The table lists 14 point defects in crystals that contain iridium. For each, the distance to the site's neighbours and change in volume per atom come from CHGNet 0.3.0 calculations run in the chgnet package.

```
crystal     crystal structure                                                                 defect  mean distance to neighbours (Å)  change in volume (%)
Cr3Ir                   Pm-3n                                                                 25% Co                            2.518                 −2.53
Ir2P             antifluorite                                             Co-doped, cell of 24 atoms                            2.322                 −0.91
IrRu                  WC type                                                               8.33% Fe                            2.684                 −0.68
Ir                        hcp                                                               2.78% Mn                            2.689                 −0.64
Al2CuIr                P4/mmm                                                               6.25% Zn                            2.616                  0.10
PdIr2W                  P-6m2  Ag-doped, +0.75% biaxial strain in the (0001) plane, cell of 36 atoms                            2.810                  0.43
HfNbIr2O8                C2/m                                                                12.5% N                            2.021                  0.52
ZnIr2Si2                P-3m1                                                               16.7% Ge                            2.566                  1.26
Al4Co2CuIr               R-3m                                             Ag-doped, cell of 32 atoms                            2.604                  1.41
Ir4SiGe3                   R3                                             Ni-doped, cell of 32 atoms                            2.783                  2.37
NiIrAs                 P4/nmm                                                                 25% Cu                            2.611                  2.77
Co3Ir                    Cmmm                                                               16.7% Zn                            2.582                  2.87
TiIrO4                   Cmmm                                             Cl-doped, cell of 24 atoms                            2.341                  3.24
IrWO4                  I4_1md                                                                 25% Sb                            2.189                  3.88
```

Of the crystals in the table, Ag-doped PdIr2W has the largest distance to the site's neighbours, 2.810 Å, and HfNbIr2O8 with 12.5% N the smallest distance to the site's neighbours, 2.021 Å. In this table the distance to the site's neighbours and the change in volume per atom show no clear relation.